# Computed values of electron affinity, band gap and ionisation energy across films that contain aluminium

Calculations with LDA in CP2K 2026.2 were carried out for 17 films that contain aluminium. The table gives the resulting electron affinity, band gap and ionisation energy. The atomic positions and cell parameters were fixed at the result of a preceding relaxation with r2SCAN.

```json
[
  {"crystal": "AlInP2(100)", "crystal structure": "P-4m2", "film": "10.0 Å", "electron affinity (eV)": 4.57, "band gap (eV)": 0.882, "ionisation energy (eV)": 5.45},
  {"crystal": "Al2GaInN4(010)", "crystal structure": "Cm", "film": "4.8 Å", "electron affinity (eV)": 4.53, "band gap (eV)": 1.018, "ionisation energy (eV)": 5.54},
  {"crystal": "Al2O3(11-20)", "crystal structure": "R3m", "film": "7.5 Å", "electron affinity (eV)": 3.67, "band gap (eV)": 3.194, "ionisation energy (eV)": 6.87},
  {"crystal": "Al2GaInSbAs3(010)", "crystal structure": "Cm", "film": "4.2 Å", "electron affinity (eV)": 3.76, "band gap (eV)": 1.663, "ionisation energy (eV)": 5.42},
  {"crystal": "Al2AsN(010)", "crystal structure": "Cm", "film": "8.9 Å", "electron affinity (eV)": 4.05, "band gap (eV)": 0.482, "ionisation energy (eV)": 4.53},
  {"crystal": "ScAl2InN4(11-20)", "crystal structure": "P3m1", "film": "5.0 Å", "electron affinity (eV)": 3.90, "band gap (eV)": 0.967, "ionisation energy (eV)": 4.87},
  {"crystal": "AlCuS2(110)", "crystal structure": "I-42d", "film": "3.7 Å", "electron affinity (eV)": 3.33, "band gap (eV)": 2.703, "ionisation energy (eV)": 6.03},
  {"crystal": "Al4SbAs3(010)", "crystal structure": "Cm", "film": "10.3 Å", "electron affinity (eV)": 4.52, "band gap (eV)": 0.744, "ionisation energy (eV)": 5.26},
  {"crystal": "AlGa2As3(11-20)", "crystal structure": "P3m1", "film": "6.0 Å", "electron affinity (eV)": 4.92, "band gap (eV)": 0.306, "ionisation energy (eV)": 5.23},
  {"crystal": "GaAlN2(11-20)", "crystal structure": "R3m", "film": "9.4 Å", "electron affinity (eV)": 3.87, "band gap (eV)": 2.042, "ionisation energy (eV)": 5.91},
  {"crystal": "GaAlP2(11-20)", "crystal structure": "P3m1", "film": "7.7 Å", "electron affinity (eV)": 3.98, "band gap (eV)": 1.836, "ionisation energy (eV)": 5.82},
  {"crystal": "AlInAs2(100)", "crystal structure": "Pmn2_1", "film": "8.3 Å", "electron affinity (eV)": 4.02, "band gap (eV)": 1.250, "ionisation energy (eV)": 5.27},
  {"crystal": "Al2In2BP5(010)", "crystal structure": "Cm", "film": "7.7 Å", "electron affinity (eV)": 4.40, "band gap (eV)": 1.201, "ionisation energy (eV)": 5.60},
  {"crystal": "AlInO3(11-20)", "crystal structure": "R3m", "film": "8.1 Å", "electron affinity (eV)": 5.32, "band gap (eV)": 1.457, "ionisation energy (eV)": 6.77},
  {"crystal": "Al2InP3(100)", "crystal structure": "Imm2", "film": "4.0 Å", "electron affinity (eV)": 3.90, "band gap (eV)": 2.158, "ionisation energy (eV)": 6.06},
  {"crystal": "Ga3AlN4(010)", "crystal structure": "Cm", "film": "4.7 Å", "electron affinity (eV)": 4.41, "band gap (eV)": 1.377, "ionisation energy (eV)": 5.79},
  {"crystal": "Al3Ga2As5(11-20)", "crystal structure": "R3m", "film": "6.0 Å", "electron affinity (eV)": 4.97, "band gap (eV)": 0.349, "ionisation energy (eV)": 5.32}
]
```

The highest ionisation energy in the table belongs to Al2O3(11-20) (6.87 eV), the lowest to Al2AsN(010) (4.53 eV). In general, the ionisation energy is higher where the band gap is larger, with some exceptions. One departure from the trend concerns ScAl2InN4(11-20) and Al3Ga2As5(11-20). With a band gap of 0.967 eV, ScAl2InN4(11-20) lies above Al3Ga2As5(11-20) at 0.349 eV, but its ionisation energy, 4.87 eV, is lower than that of Al3Ga2As5(11-20), 5.32 eV. The tendency likewise fails for Al2GaInSbAs3(010) relative to Al2In2BP5(010). With values of 1.663 eV and 1.201 eV, the band gap of Al2GaInSbAs3(010) is larger, whereas its ionisation energy (5.42 eV) is lower than that of Al2In2BP5(010) (5.60 eV). Dividing the table into the 6 crystals that contain arsenic and the remainder gives mean ionisation energies of 5.17 eV and 5.88 eV, respectively.